Maximum zone-centre phonon frequency without LO shift, volume per atom and band gap of crystals that contain cadmium

The table below gives the maximum zone-centre phonon frequency without LO shift, volume per atom and band gap of 6 crystals that contain cadmium. I calculated all values with TPSS in VASP.

```
crystal    structure  max. phonon at Γ, no LO shift (cm⁻¹)  volume per atom (Å³)  band gap (eV)
CdSe        wurtzite                                174.24                 29.78          0.771
CdTe        wurtzite                                134.18                 36.14          0.855
CdS      zinc blende                                219.38                 26.13          1.236
CdO        rock salt                                262.21                 13.34          0.000
CdAg       CsCl type                                139.51                 18.67          0.000
CdS        rock salt                                138.90                 20.59          0.479
```

Crystals with a larger band gap mostly have a larger volume per atom as well. The tendency does not hold for CdS (zinc blende) and CdSe. The band gap is 1.236 eV for CdS (zinc blende) and 0.771 eV for CdSe, so it is larger for CdS (zinc blende), whereas the volume per atom of CdS (zinc blende) (26.13 Å³) is smaller than that of CdSe (29.78 Å³).